# Comparing maximum gap near the Fermi level, substitution energy and maximum atomic spin moment across germanium-doped crystals

For 8 germanium-doped crystals, the maximum gap near the Fermi level, substitution energy and maximum atomic spin moment were calculated with PBEsol. The calculations were done in Quantum ESPRESSO. The table shows the results.

```
crystal   crystal structure                      defect  max. gap near the Fermi level (eV)  substitution energy (eV)  max. spin moment of an atom (μB)
Ni2SiO4              spinel  Ge-doped, cell of 28 atoms                                 0.5                     3.010                             1.550
Y2O3                   C2/m  Ge-doped, cell of 45 atoms                                 1.9                     9.805                             0.537
BaZrP2O8              P-3m1  Ge-doped, cell of 36 atoms                                 4.0                     5.268                             0.406
Al2O3                  R-3c  Ge-doped, cell of 40 atoms                                 3.6                     6.075                             0.210
BPS4                    I-4  Ge-doped, cell of 30 atoms                                 1.7                     1.666                             0.156
RbMgBO3            P6_3/mmc  Ge-doped, cell of 36 atoms                                 2.5                     3.980                             0.100
TiP2O7                 Pa-3  Ge-doped, cell of 40 atoms                                 2.9                     4.670                             0.055
VBS4                    I-4  Ge-doped, cell of 30 atoms                                 0.6                     1.366                             0.054
```

In most cases, a higher substitution energy goes with a larger maximum gap near the Fermi level. One exception can be seen when Ge-doped Y2O3 is compared with Ge-doped BaZrP2O8. Ge-doped Y2O3 has the higher substitution energy, 9.805 eV against 5.268 eV. But its maximum gap near the Fermi level is smaller, 1.9 eV against 4.0 eV.

Of the crystals in the table, 3 contain boron. Their mean substitution energy is 2.337 eV. The mean substitution energy of all others is 5.766 eV. The highest substitution energy in the table belongs to Ge-doped Y2O3 (9.805 eV). The lowest substitution energy belongs to Ge-doped VBS4 (1.366 eV). All defects here carry no charge. The energies refer to atoms exchanged with the pure elements.